## Table of density and volume per atom for crystals that contain copper

I used UPET with PET-OMAD-S to calculate the density and volume per atom for 17 crystals that contain copper. The table gives the values I obtained. The mean atomic mass in the table is not a result of my calculations. It follows directly from the formula of each crystal.

| crystal | structure | mean atomic mass (u) | density (g/cm³) | volume per atom (Å³) |
|---|---|---|---|---|
| Cu4I3Cl | P-43m | 83.8 | 5.721 | 24.322 |
| InCuAu2Bi | P3m1 | 156.3 | 12.699 | 20.432 |
| SrCuP | P6_3/mmc | 60.7 | 5.022 | 20.074 |
| Al2CuAgS4 | I-4 | 44.2 | 3.800 | 19.315 |
| Cu5AuSn6 | P-3m1 | 102.2 | 8.973 | 18.922 |
| ZnCu3S4 | P-43m | 48.0 | 4.579 | 17.418 |
| VCu3S4 | I-42m | 46.2 | 4.461 | 17.207 |
| Sc4Cu3Ru | Im-3m | 58.9 | 5.999 | 16.316 |
| AlCuRu | half-Heusler | 63.9 | 7.229 | 14.671 |
| Al2Cu3Ag3 | Pm | 71.0 | 8.351 | 14.123 |
| NiCuPdSn | F-43m | 86.8 | 10.227 | 14.100 |
| Cu2AgAu | P4/mmm | 108.0 | 12.734 | 14.082 |
| Cu2AgIr | P3m1 | 106.8 | 13.126 | 13.510 |
| GaIn2Cu3O6 | C2/m | 48.8 | 6.396 | 12.677 |
| LiCu2Ge | Heusler | 51.7 | 7.022 | 12.218 |
| AlCu3 | Pmmn | 54.4 | 7.560 | 11.951 |
| ZnCu3 | P-6m2 | 64.0 | 8.962 | 11.859 |

At the top of the range for density is Cu2AgIr with 13.126 g/cm³, and at the bottom is Al2CuAgS4 with 3.800 g/cm³. When I compared the mean atomic mass with the density, a higher mean atomic mass was most of the time linked to a higher density. An example that breaks the pattern is Cu4I3Cl compared with AlCu3. Its mean atomic mass (83.8 u) is higher than that of AlCu3 (54.4 u), and still its density (5.721 g/cm³) is lower than the 7.560 g/cm³ of AlCu3. The lower density of Cu4I3Cl compared with AlCu3 comes from the larger room its atoms take up, 24.322 Å³ per atom against 11.951 Å³. This more than makes up for its heavier atoms, since density is mean atomic mass over volume per atom. The mean density is 11.469 g/cm³ among the 3 crystals that contain gold and 7.032 g/cm³ among those that do not. Not all of these crystals are necessarily possible to make, and calculations like mine cannot show which are. Some exist only on paper.